Calculations with HSE06 in the unnamed plane-wave code supplied the lattice parameter a and density for the 10 crystals of space group P3m1 that contain carbon listed here.

```
crystal    a (Å)  density (g/cm³)
VW3CN3     2.839            14.01
Ta3VCN3    2.913            13.06
Ta2V2CN    2.994            11.29
Ti2Ta2CN   3.049            10.27
Zr2Ta2CN   3.171            10.62
HfMoSi2C4  3.206             6.45
TiNb2GeC4  3.388             5.58
TiNb2WC4   3.591             7.70
TiTaNb2C4  3.631             7.64
Ge3Sn2C    3.960             5.79
```

Where the lattice parameter a is larger, the density is generally lower. One departure from the rule concerns TiNb2WC4 and HfMoSi2C4. Although TiNb2WC4 has the larger lattice parameter a (3.591 Å, compared with 3.206 Å), its density of 7.70 g/cm³ is higher than the 6.45 g/cm³ of HfMoSi2C4. A mean lattice parameter a of 2.993 Å is found for the 5 entries that contain nitrogen, compared with 3.555 Å for the rest.